### Lattice parameter a and density of crystals of space group P2/m that contain tellurium

This page collects 8 crystals of space group P2/m that contain tellurium together with their lattice parameter a and density, which we calculated with PBE using VASP. Note on the columns: the mean atomic mass follows from the formula alone and does not depend on the calculations.

```
crystal,a (Å),density (g/cm³),mean atomic mass (u)
Pb2TeSe,7.829,7.9,155
MgZnPb6Te8,7.804,7.4,147
Pb4TeSeS2,7.594,7.7,137
GaInTe2,7.411,6.4,110
Hg4Te2SeS,7.236,9.3,146
GaInTeSe,7.214,6.1,98
Zr2NbSnTe8,6.710,6.2,118
Co3PtTe4,5.393,9.7,110
```

Of all the crystals in the table, Pb2TeSe has the largest lattice parameter a at 7.829 Å, while Co3PtTe4 has the smallest at 5.393 Å. The lattice parameter a and the mean atomic mass broadly move together here, with a larger lattice parameter a typically paired with a higher mean atomic mass.

One exception to this is GaInTe2, which has a larger lattice parameter a than Zr2NbSnTe8 (7.411 Å against 6.710 Å), yet its mean atomic mass of 110 u is lower than the 118 u of Zr2NbSnTe8. Hg4Te2SeS and GaInTeSe match closely in lattice parameter a (7.236 Å versus 7.214 Å) but are well apart in mean atomic mass, where Hg4Te2SeS has 146 u and GaInTeSe has 98 u.